Crystals of two elements compared by effective electron mass, density and band gap

The table below lists the effective electron mass, density and band gap of 15 crystals of two elements, as calculated with TPSS in VASP 6.6.1.

| crystal | structure | electron mass (mₑ) | density (g/cm³) | band gap (eV) |
|---|---|---|---|---|
| Ge3C5 | Cm | 0.464 | 5.41 | 0.756 |
| HfS2 | Pca2_1 | 0.921 | 6.82 | 1.222 |
| GaN | zinc blende | 0.138 | 5.98 | 1.551 |
| AlAs | wurtzite | 0.304 | 3.64 | 1.851 |
| Li2Te | antifluorite | 0.354 | 3.38 | 2.575 |
| HfO2 | Pbca | 0.916 | 8.89 | 4.426 |
| ZnO | wurtzite | 0.134 | 5.55 | 0.774 |
| BAs | zinc blende | 0.289 | 5.12 | 1.188 |
| NaI | rock salt | 0.279 | 3.61 | 3.897 |
| SnC | R3m | 0.056 | 6.61 | 0.575 |
| Cu2O | Pn-3m | 0.930 | 6.03 | 0.518 |
| AlAs | zinc blende | 0.312 | 3.64 | 1.540 |
| GeC | R3m | 0.336 | 5.69 | 1.886 |
| CdSe | wurtzite | 0.076 | 5.34 | 0.771 |
| CdS | zinc blende | 0.133 | 4.59 | 1.236 |

Of all entries, the effective electron mass is largest for Cu2O and smallest for SnC, the values being 0.930 mₑ and 0.056 mₑ respectively. No consistent relation between the effective electron mass and the density can be seen in these data. For the subset of 3 crystals that contain oxygen, the average effective electron mass amounts to 0.660 mₑ, whereas the other crystals give an average of 0.305 mₑ. Although the effective electron mass of HfO2 (0.916 mₑ) is close to that of Cu2O (0.930 mₑ), their density values, 8.89 g/cm³ and 6.03 g/cm³, are distinctly different.